Crystals of space group P4/ncc: band gap, mean nearest-neighbour distance and formation energy

The table below lists the band gap, mean nearest-neighbour distance and formation energy of 6 crystals of space group P4/ncc, calculated with rev-vdW-DF2 in VASP. No calculation was needed for the mean atomic mass, which is obtained from the formula.

| crystal | band gap (eV) | mean nearest-neighbour distance (Å) | mean atomic mass (u) | formation energy (eV/atom) |
|---|---|---|---|---|
| WO3 | 1.087 | 1.843 | 57.96 | -2.2917 |
| MoO3 | 0.685 | 1.811 | 35.99 | -2.0938 |
| GaInSe2 | 0.000 | 2.604 | 85.62 | -0.5102 |
| MoS3 | 0.829 | 2.176 | 48.03 | -0.4670 |
| WS3 | 0.827 | 2.221 | 70.00 | -0.4091 |
| GaInTe2 | 0.000 | 2.861 | 109.94 | -0.2944 |

The mean atomic mass and the mean nearest-neighbour distance broadly move together. A crystal with a higher mean atomic mass will usually have a larger mean nearest-neighbour distance, though not always. Compare WO3 with MoS3: WO3 has the higher mean atomic mass (57.96 u against 48.03 u) but the smaller mean nearest-neighbour distance (1.843 Å against 2.176 Å). The mean nearest-neighbour distance ranges from 1.811 Å for MoO3 to 2.861 Å for GaInTe2.